The table lists the calculated change in volume per atom and distance to the site's neighbours of 16 point defects in crystals that contain selenium. All values were obtained with r2SCAN in VASP.

```
crystal      crystal structure                      defect  change in volume (%)  mean distance to neighbours (Å)
Cs2SnSe3                  C2/m                    8.33% Sr                -2.176                             3.42
GaIn2Te2Se                P3m1                    12.5% Pb                 1.758                             3.17
ZnCd4Se2S3                 R3m  Cl-doped, cell of 30 atoms                 2.182                             2.79
ZnCd5Te5Se                P3m1  Sb-doped, cell of 36 atoms                -0.263                             2.76
Sn4Se3S5                   R3m                      25% Sb                 0.379                             2.70
ZnHgTeSe                   R3m  In-doped, cell of 28 atoms                 0.967                             2.70
Al4CdP4Se                  R3m  Sb-doped, cell of 40 atoms                 0.885                             2.69
Mg3Zn3TeSe5               P31m                      20% Sb                 4.034                             2.67
Mg3Te2Se                 I-4m2                    6.67% Mn                -0.318                             2.66
Zn6Te3SeS2                P3m1                    5.56% Ga                 1.107                             2.65
Mg3TeSeS                  Imm2  As-doped, cell of 30 atoms                 1.311                             2.64
Cd3SeS2                   P3m1                    16.7% As                -0.129                             2.59
MgHgTeSe                  P3m1                    11.1% Al                 0.227                             2.59
CdSe                  wurtzite                      25% Nb                -1.780                             2.59
Cu2Se                     Cmcm                      25% As                -1.096                             2.35
MnSe2O6                 P2_1/c                      25% Sb                 0.761                             1.93
```

In this set, the change in volume per atom does not follow the distance to the site's neighbours in any clear way. In the table, the change in volume per atom of Mg3Zn3TeSe5 with 20% Sb (4.034 %) is the largest, and that of Cs2SnSe3 with 8.33% Sr (-2.176 %) the smallest.